The table below lists the transverse speed of sound, elastic constant C13 and shear modulus of 12 crystals that contain oxygen, all calculated with MACE-MPA-0 in MACE 0.3.16.

| crystal | transverse speed of sound (km/s) | C13 (GPa) | shear modulus (GPa) |
|---|---|---|---|
| HfTaO4 (R-3m) | 2.8 | 254.51 | 88.62 |
| Ce2AlRuO6 (P4/mmm) | 3.0 | 129.56 | 65.65 |
| ZrO2 (I4_1/amd) | 2.5 | 114.73 | 29.21 |
| MgTiAl2O6 (P4/mmm) | 5.4 | 111.41 | 113.97 |
| AlGa2InO6 (P-3m1) | 3.5 | 106.15 | 70.99 |
| Ba2TaAlO6 (P4/mmm) | 3.7 | 100.22 | 96.42 |
| Ba3Zr2TiO9 (P-3m1) | 3.8 | 95.65 | 87.01 |
| LiAlSn2O6 (R3) | 3.7 | 75.25 | 75.80 |
| RbHf2InO6 (P4/mmm) | 3.1 | 45.96 | 68.55 |
| NaCu3SO (R3m) | 1.1 | 43.07 | 4.89 |
| MgTiBi2O6 (R-3) | 2.8 | 40.15 | 61.35 |
| KBa3Ru2O9 (P6_3/mmc) | 2.4 | 34.22 | 29.66 |

The shear modulus and the transverse speed of sound mostly rise together here, with a few crystals out of step. An exception to watch for is HfTaO4. Its shear modulus of 88.62 GPa is above the 70.99 GPa of AlGa2InO6, and still its transverse speed of sound (2.8 km/s) is lower than that of AlGa2InO6 (3.5 km/s). The highest transverse speed of sound belongs to MgTiAl2O6, with 5.4 km/s, and the lowest transverse speed of sound to NaCu3SO, with 1.1 km/s. Averaged over the 5 crystals that contain aluminium, the transverse speed of sound is 3.9 km/s, compared with 2.6 km/s for the remaining ones.